Change in volume per atom, distance to the site's neighbours and substitution energy computed for point defects in crystals that contain nickel

The table below lists the change in volume per atom, distance to the site's neighbours and substitution energy of 14 point defects in crystals that contain nickel, all calculated with PET-OMat-S in UPET.

```
crystal   crystal structure                      defect  change in volume (%)  mean distance to neighbours (Å)  substitution energy (eV)
Ni2Si                  Pnma  Ag-doped, cell of 24 atoms                 3.219                           2.6368                     1.879
TaNi3                  Pmmn  Nb-doped, cell of 32 atoms                 0.073                           2.6053                     0.278
NiMoP                 P-62m  Co-doped, cell of 27 atoms                -0.107                           2.5823                    -0.136
CoNi2Si6              P-3m1  Ge-doped, cell of 36 atoms                 0.872                           2.5767                     0.621
NiPtSi2              Pmn2_1  Fe-doped, cell of 32 atoms                -0.269                           2.5683                    -0.017
Al4NiRu3              Im-3m  Co-doped, cell of 32 atoms                -0.065                           2.5465                     0.460
Al4Ni3Rh             P4/mmm  Co-doped, cell of 32 atoms                -0.192                           2.4810                     0.160
Ni3S4                 Fd-3m  Mg-doped, cell of 28 atoms                 2.682                           2.4625                    -0.509
ZrNi2           cubic Laves  Co-doped, cell of 24 atoms                -0.104                           2.4581                     0.108
Al4NiCu                P3m1  Ge-doped, cell of 24 atoms                 0.614                           2.4501                     0.479
Co3NiSi8               Cmmm  Ru-doped, cell of 24 atoms                 3.431                           2.4137                     0.801
Ni3Pb2S2               R-3m  Cr-doped, cell of 28 atoms                 0.587                           2.2858                     0.733
FeNiB2                 Amm2  Cu-doped, cell of 24 atoms                 0.872                           2.2206                     1.355
Be4NiSi               F-43m  Zn-doped, cell of 24 atoms                 3.983                           2.2081                     1.075
```

There is a general tendency for the substitution energy to be higher where the change in volume per atom is larger. Mg-doped Ni3S4 and Co-doped Al4NiRu3 go against this tendency: with a change in volume per atom of 2.682 %, Mg-doped Ni3S4 exceeds Co-doped Al4NiRu3 (-0.065 %) in this respect, yet its substitution energy, -0.509 eV, is lower than that of Co-doped Al4NiRu3, 0.460 eV. Across the table, the change in volume per atom ranges from -0.269 % for Fe-doped NiPtSi2 to 3.983 % for Zn-doped Be4NiSi. The mean change in volume per atom is 2.247 % among the 5 crystals that contain silicon and 0.484 % among those that do not. The defects here carry no charge, and their energies assume exchange of atoms with the pure elements.